Calculated mean nearest-neighbour distance and formation energy for crystals of space group Imm2 that contain germanium

Let's look at 6 crystals of space group Imm2 that contain germanium. We use MACE with MACE-MPA-0 to calculate their mean nearest-neighbour distance and formation energy, and the table sums them up. We don't compute the mean atomic mass. It follows directly from the chemical formula.

\begin{tabular}{lrrr}
\hline
crystal & mean nearest-neighbour distance (Å) & mean atomic mass (u) & formation energy (eV/atom) \\
\hline
GeSn & 2.6214 & 95.7 & 0.0579 \\
SiGe5Sn4 & 2.5694 & 86.6 & 0.0707 \\
Sr6GeCO2 & 2.6260 & 64.2 & -1.0859 \\
SiGe & 2.3893 & 50.4 & 0.0161 \\
HfSiGeSnO8 & 1.8761 & 43.8 & -2.4180 \\
Si3Ge3N8 & 1.8626 & 29.6 & -0.4807 \\
\hline
\end{tabular}

The table shows a clear tendency. Crystals whose formation energy is higher mostly have a mean atomic mass that is higher too. Not every pair follows it. SiGe5Sn4 has a formation energy of 0.0707 eV/atom and GeSn one of 0.0579 eV/atom, but the mean atomic mass of SiGe5Sn4 is 86.6 u, which is lower than the 95.7 u of GeSn. The formation energy runs from -2.4180 eV/atom for HfSiGeSnO8 up to 0.0707 eV/atom for SiGe5Sn4.